The table holds calculated Debye temperature and Young's modulus. It covers 14 crystals of three elements. The method is HSE06, and the program is the unnamed code. The mean atomic mass follows directly from the formula of each crystal.

| crystal | structure | elastic Debye temperature (K) | mean atomic mass (u) | Young's modulus (GPa) |
|---|---|---|---|---|
| Lu4SeS3 | Pm-3m | 254.6 | 109 | 103.4 |
| Y3InN | Pm-3m | 406.4 | 79 | 170.7 |
| TaAgO3 | cubic perovskite | 490.9 | 67 | 273.7 |
| BaSnO3 | cubic perovskite | 515.5 | 61 | 252.8 |
| SrTiO3 | R3m | 528.5 | 37 | 175.6 |
| BaGeO3 | cubic perovskite | 600.9 | 52 | 303.8 |
| KTaO3 | cubic perovskite | 624.8 | 54 | 338.1 |
| BaTiO3 | cubic perovskite | 630.5 | 47 | 299.6 |
| SrGeO3 | cubic perovskite | 688.3 | 42 | 331.2 |
| BaSiO3 | cubic perovskite | 690.7 | 43 | 345.6 |
| Sc2InN3 | I4/mmm | 712.8 | 41 | 344.2 |
| CaGeO3 | cubic perovskite | 774.2 | 32 | 332.0 |
| Sc2AlN3 | I4/mmm | 965.4 | 26 | 414.3 |
| Ti4C3N | Pm-3m | 1014.8 | 30 | 533.5 |

The Young's modulus ranges from 103.4 GPa for Lu4SeS3 to 533.5 GPa for Ti4C3N. Crystals with a higher Young's modulus mostly have a higher Debye temperature as well.

TaAgO3 and SrTiO3 run against this tendency. The Young's modulus of TaAgO3 is higher, at 273.7 GPa against 175.6 GPa. Yet its Debye temperature is lower, at 490.9 K against 528.5 K. The series CaGeO3 332.0 GPa, SrGeO3 331.2 GPa, BaGeO3 303.8 GPa replaces one element by the next one down its group. Each step lowers the Young's modulus.